Crystals that contain caesium: density, volume per atom and formation energy

Here are density, volume per atom and formation energy for 7 crystals that contain caesium. The calculations used PET-MAD-S 1.6 and were carried out in UPET 0.3.1. The mean atomic mass is not a result of the calculations. It follows from the formula.

```
crystal	structure	density (g/cm³)	mean atomic mass (u)	volume per atom (Å³)	formation energy (eV/atom)
Cs2CdHgF6	Fm-3m	6.2	69.28	18.58	-2.489
Cs3Bi	P6_3/mmc	4.7	151.93	53.41	-0.433
Cs3Bi2AsF18	P-3	4.6	51.40	18.42	-2.514
Cs5RbBr6	P2/m	4.3	102.45	39.63	-2.123
Cs2YAuCl6	Fm-3m	4.1	76.44	30.89	-2.026
Cs2InCuCl6	Fm-3m	4.1	65.69	26.69	-1.643
CsRbPb2Cl6	P4/mmm	3.9	84.55	36.30	-1.751
```

The volume per atom ranges from 18.42 Å³ for Cs3Bi2AsF18 to 53.41 Å³ for Cs3Bi. Where the mean atomic mass is higher, the volume per atom is usually larger too. Cs2CdHgF6 and Cs2InCuCl6 are one exception to this. The mean atomic mass of Cs2CdHgF6 is higher (69.28 u against 65.69 u). Its volume per atom is smaller (18.58 Å³ against 26.69 Å³).